Point defects in crystals that contain tantalum: density of states near the Fermi level and defect formation energy

We use Quantum ESPRESSO to calculate, with PBEsol, the density of states near the Fermi level and defect formation energy of 19 point defects in crystals that contain tantalum. The table collects the results.

```json
[
  {"crystal": "Ta2F", "crystal structure": "Fmmm", "defect": "F interstitial, cell of 37 atoms", "DOS within 0.4 eV of the Fermi level (states/eV per atom)": 0.64, "defect formation energy (eV)": -0.86},
  {"crystal": "Ti2TaWN2", "crystal structure": "P4mm", "defect": "Ti vacancy (site 1 of 2), cell of 23 atoms", "DOS within 0.4 eV of the Fermi level (states/eV per atom)": 0.76, "defect formation energy (eV)": 2.46},
  {"crystal": "TaAs", "crystal structure": "WC type", "defect": "B interstitial, cell of 37 atoms", "DOS within 0.4 eV of the Fermi level (states/eV per atom)": 0.24, "defect formation energy (eV)": 2.05},
  {"crystal": "TaSiC2", "crystal structure": "P6_3mc", "defect": "C vacancy (4-fold site), cell of 31 atoms", "DOS within 0.4 eV of the Fermi level (states/eV per atom)": 0.31, "defect formation energy (eV)": 0.61},
  {"crystal": "ZrTaC2", "crystal structure": "P4/mmm", "defect": "Ta-on-Zr antisite, cell of 32 atoms", "DOS within 0.4 eV of the Fermi level (states/eV per atom)": 0.27, "defect formation energy (eV)": 0.46},
  {"crystal": "TaWMo2N4", "crystal structure": "P3m1", "defect": "Ta vacancy, cell of 31 atoms", "DOS within 0.4 eV of the Fermi level (states/eV per atom)": 0.34, "defect formation energy (eV)": 0.78},
  {"crystal": "TiTaWC3", "crystal structure": "Imm2", "defect": "W vacancy, cell of 29 atoms", "DOS within 0.4 eV of the Fermi level (states/eV per atom)": 0.28, "defect formation energy (eV)": 3.49},
  {"crystal": "Ta2WMoN4", "crystal structure": "P3m1", "defect": "Ta-on-Mo antisite, cell of 32 atoms", "DOS within 0.4 eV of the Fermi level (states/eV per atom)": 0.28, "defect formation energy (eV)": -1.29},
  {"crystal": "TaNbC2", "crystal structure": "R-3m", "defect": "Ta-on-Nb antisite, cell of 32 atoms", "DOS within 0.4 eV of the Fermi level (states/eV per atom)": 0.33, "defect formation energy (eV)": -0.11},
  {"crystal": "Ta6O", "crystal structure": "C2/m", "defect": "O vacancy, cell of 27 atoms", "DOS within 0.4 eV of the Fermi level (states/eV per atom)": 0.76, "defect formation energy (eV)": 0.47},
  {"crystal": "TaC", "crystal structure": "P6_3mc", "defect": "C vacancy (site 2 of 2), cell of 31 atoms", "DOS within 0.4 eV of the Fermi level (states/eV per atom)": 0.43, "defect formation energy (eV)": 1.46},
  {"crystal": "TaWC2", "crystal structure": "Pmm2", "defect": "Ta vacancy, cell of 31 atoms", "DOS within 0.4 eV of the Fermi level (states/eV per atom)": 0.47, "defect formation energy (eV)": 5.43},
  {"crystal": "Ti3TaSi4", "crystal structure": "Pmmm", "defect": "Ti-on-Ta antisite, cell of 32 atoms", "DOS within 0.4 eV of the Fermi level (states/eV per atom)": 0.60, "defect formation energy (eV)": -0.62},
  {"crystal": "TaAl", "crystal structure": "P4/mmm", "defect": "N interstitial, cell of 33 atoms", "DOS within 0.4 eV of the Fermi level (states/eV per atom)": 0.48, "defect formation energy (eV)": -0.49},
  {"crystal": "ZrTa2C3", "crystal structure": "P-3m1", "defect": "C vacancy (next to 3 Ta and 3 Zr), cell of 23 atoms", "DOS within 0.4 eV of the Fermi level (states/eV per atom)": 0.31, "defect formation energy (eV)": 1.14},
  {"crystal": "HfTaSi2", "crystal structure": "R-3m", "defect": "Ta-on-Hf antisite, cell of 28 atoms", "DOS within 0.4 eV of the Fermi level (states/eV per atom)": 0.50, "defect formation energy (eV)": 1.18},
  {"crystal": "Ta2N", "crystal structure": "P-31m", "defect": "H interstitial, cell of 28 atoms", "DOS within 0.4 eV of the Fermi level (states/eV per atom)": 0.38, "defect formation energy (eV)": 0.05},
  {"crystal": "TaN", "crystal structure": "P-62m", "defect": "N vacancy, cell of 35 atoms", "DOS within 0.4 eV of the Fermi level (states/eV per atom)": 0.19, "defect formation energy (eV)": 0.97},
  {"crystal": "Ta2NbIr", "crystal structure": "Heusler", "defect": "Ta vacancy, cell of 31 atoms", "DOS within 0.4 eV of the Fermi level (states/eV per atom)": 0.65, "defect formation energy (eV)": 3.44}
]
```

The defect formation energy ranges from -1.29 eV for the Ta-on-Mo antisite in Ta2WMoN4 to 5.43 eV for the Ta vacancy in TaWC2. We see no clear link between the defect formation energy and the density of states near the Fermi level here. A similar defect formation energy does not guarantee a similar density of states near the Fermi level: the W vacancy in TiTaWC3 and the Ta vacancy in Ta2NbIr give 3.49 eV and 3.44 eV, but 0.28 states/eV per atom and 0.65 states/eV per atom. The defects are neutral, and their energies refer to atoms exchanged with the pure elements.